# Computed minimum direct gap, density and volume per atom for a set of crystals of two elements

For 17 crystals of two elements, the minimum direct gap, density and volume per atom were calculated with TM using VASP, and the results are collected in the table below. Note on the mean atomic mass: it follows from the composition and is not an output of the calculations.

```
crystal            minimum direct gap (eV)  mean atomic mass (u)  density (g/cm³)  volume per atom (Å³)
BeO (wurtzite)                         7.6                  12.5            3.015                 6.887
MgO (P4_2/mnm)                         3.4                  20.2            2.709                12.354
AlN (P4_2/mnm)                         3.9                  20.5            3.148                10.811
MgF2 (rutile)                          7.0                  20.8            3.207                10.754
CaO (rock salt)                        4.0                  28.0            3.343                13.929
AlP (P4_2/mnm)                         1.9                  29.0            2.272                21.180
AlP (zinc blende)                      3.6                  29.0            2.376                20.251
ZnO (rock salt)                        2.2                  40.7            6.820                 9.906
Na2Se (Pn-3m)                          1.4                  41.7            1.723                40.149
GaN (wurtzite)                         1.9                  41.9            6.075                11.444
SnO2 (rutile)                          1.1                  50.2            6.780                12.303
AlAs (P4_2/mnm)                        1.6                  51.0            3.571                23.692
SrO (P6_3/mmc)                         2.3                  51.8            4.211                20.430
BSb (wurtzite)                         1.4                  66.3            6.239                17.641
BiO2 (C2/c)                            1.3                  80.3            9.438                14.132
Ag2Se (Pn-3m)                          1.5                  98.2            5.561                29.334
Au2Se (Pn-3m)                          2.0                 157.6            9.421                27.785
```

- Of the crystals listed, BeO has the largest minimum direct gap (7.6 eV) and SnO2 the smallest (1.1 eV).
- Crystals with a larger minimum direct gap generally have a lower mean atomic mass, although the trend is not without exceptions.
- Compare Au2Se with SnO2: the former has the larger minimum direct gap, at 2.0 eV against 1.1 eV, but its mean atomic mass of 157.6 u is higher than the 50.2 u of SnO2.
- The minimum direct gap decreases at each step along AlN 3.9 eV, AlP (P4_2/mnm) 1.9 eV, AlAs 1.6 eV, in which a single element is replaced by the next one down its group.